Crystals that contain sulfur: formation energy, volume per atom and density

Using CP2K, the formation energy, volume per atom and density were calculated at the PBEsol level for 8 crystals that contain sulfur, and the values are summarised in the following table. The mean atomic mass given in the table is derived from the composition alone and is not a result of the calculations.

```json
[
  {"crystal": "HfTi3S8 (C2/m)", "formation energy (eV/atom)": -1.3562, "volume per atom (Å³)": 18.979, "density (g/cm³)": 4.2, "mean atomic mass (u)": 48.2},
  {"crystal": "Ti2WSnS8 (C2/m)", "formation energy (eV/atom)": -0.9585, "volume per atom (Å³)": 20.377, "density (g/cm³)": 4.4, "mean atomic mass (u)": 54.6},
  {"crystal": "Hf2WSnS8 (C2/m)", "formation energy (eV/atom)": -1.0588, "volume per atom (Å³)": 21.967, "density (g/cm³)": 5.8, "mean atomic mass (u)": 76.3},
  {"crystal": "Zr2WSnS8 (C2/m)", "formation energy (eV/atom)": -1.0496, "volume per atom (Å³)": 22.374, "density (g/cm³)": 4.6, "mean atomic mass (u)": 61.8},
  {"crystal": "Sn2Pb3S5 (C2/m)", "formation energy (eV/atom)": -0.5348, "volume per atom (Å³)": 25.804, "density (g/cm³)": 6.6, "mean atomic mass (u)": 101.9},
  {"crystal": "HgS (P6_3mc)", "formation energy (eV/atom)": -0.2189, "volume per atom (Å³)": 25.830, "density (g/cm³)": 7.5, "mean atomic mass (u)": 116.3},
  {"crystal": "TiSn3Te2Se2S4 (C2/m)", "formation energy (eV/atom)": -0.4611, "volume per atom (Å³)": 26.154, "density (g/cm³)": 5.0, "mean atomic mass (u)": 78.8},
  {"crystal": "Hg2SeS (Pmc2_1)", "formation energy (eV/atom)": -0.1984, "volume per atom (Å³)": 27.650, "density (g/cm³)": 7.7, "mean atomic mass (u)": 128.1}
]
```

Hg2SeS shows the largest volume per atom (27.650 Å³) and HfTi3S8 the smallest (18.979 Å³). In general, the formation energy tends to be higher where the volume per atom is larger. The comparison of Hf2WSnS8 with Ti2WSnS8 runs counter to this trend. Although Hf2WSnS8 has the larger volume per atom of the two (21.967 Å³ against 20.377 Å³), its formation energy is lower (−1.0588 eV/atom against −0.9585 eV/atom). Of the crystals in the table, 3 contain tungsten. Their mean volume per atom is 21.573 Å³, whereas the remaining crystals average 24.883 Å³.

Whether all of these crystals can be prepared is not something the present calculations can decide, and several exist only on paper.